## Calculated ionisation energy, electron affinity, minimum direct gap and surface energy of films that contain nitrogen

For this report I calculated the ionisation energy, electron affinity, minimum direct gap and surface energy of 11 films that contain nitrogen with r2SCAN, using GPAW, and the results are collected in the table.

| crystal | crystal structure | film | ionisation energy (eV) | electron affinity (eV) | minimum direct gap (eV) | surface energy (J/m²) |
|---|---|---|---|---|---|---|
| Si2SnN4(010) | P2_1/m | 4.6 Å | 5.9 | 5.6 | 0.27 | 2.37 |
| Ge2SnN4(010) | P2_1/m | 8.0 Å | 6.0 | 5.5 | 0.50 | 1.96 |
| B2PN(11-20) | R3m | 8.6 Å | 5.0 | 4.4 | 1.33 | 0.43 |
| ScInN2(010) | Pmc2_1 | 18.3 Å | 5.3 | 3.9 | 1.95 | 1.43 |
| Sc2InN3(10-10) | P-3m1 | 11.1 Å | 3.7 | 3.3 | 0.51 | 3.05 |
| YSc5N6(010) | Cmmm | 6.8 Å | 3.9 | 3.2 | 0.65 | 1.53 |
| NaNO2(100) | Imm2 | 8.9 Å | 5.7 | 3.1 | 2.78 | 0.26 |
| Hf2N2O(101) | I4/mmm | 11.2 Å | 5.2 | 2.4 | 3.16 | 1.17 |
| NaCNO(11-20) | R3m | 6.9 Å | 6.5 | 1.3 | 5.26 | 0.26 |
| KH2N(100) | P4_2/ncm | 5.0 Å | 3.6 | 1.0 | 2.57 | 0.13 |
| CsCN(010) | Amm2 | 8.6 Å | 6.0 | 1.0 | 5.39 | 0.16 |

There is a rough trend in the table. The crystals with a larger minimum direct gap usually have a smaller electron affinity. For B2PN(11-20) and Sc2InN3(10-10), the relation is reversed. The minimum direct gap of B2PN(11-20) is larger (1.33 eV against 0.51 eV), but its electron affinity is larger (4.4 eV against 3.3 eV). Of all the crystals in the table, CsCN(010) has the largest minimum direct gap (5.39 eV) and Si2SnN4(010) the smallest (0.27 eV).